Listed below are 15 crystals that contain oxygen with their shear modulus and elastic constant C13, calculated in SevenNet 0.13.0 at the SevenNet-0 level. Calculations of this kind do not show whether all of these crystals can be made. Some exist only on paper.

```
crystal     structure  shear modulus (GPa)  C13 (GPa)
BaSrHfTiO6     P4/nmm                98.22         91
ScTiAl2O6          R3                80.60        116
Ba2Sn3PbO9     P4/mmm                78.87         83
KSrTi2O6       P4/mmm                77.18        101
Ba2NbSnO6      P4/mmm                71.56         64
Ca2SnPbO6      P4/mmm                64.00         60
LuGaO3            R-3                63.10        116
LaTiSO2        P4/mmm                53.98         61
La2ScInO6          R3                52.58         70
SrCaV2O6       P4/mmm                51.60        128
ZrGeO4          I-4m2                48.26        135
Ga6BiPO14         R3m                40.52         76
Li2NbAsO6          R3                25.88         15
CdO          wurtzite                18.34         72
Tl2AgAuO4       P-6m2                16.17         77
```

In the table, the shear modulus of BaSrHfTiO6 (98.22 GPa) is the highest, and that of Tl2AgAuO4 (16.17 GPa) the lowest. Within this table, knowing the elastic constant C13 of a crystal does not indicate its shear modulus. The mean shear modulus is 82.88 GPa among the 3 crystals that contain barium and 49.35 GPa among the others.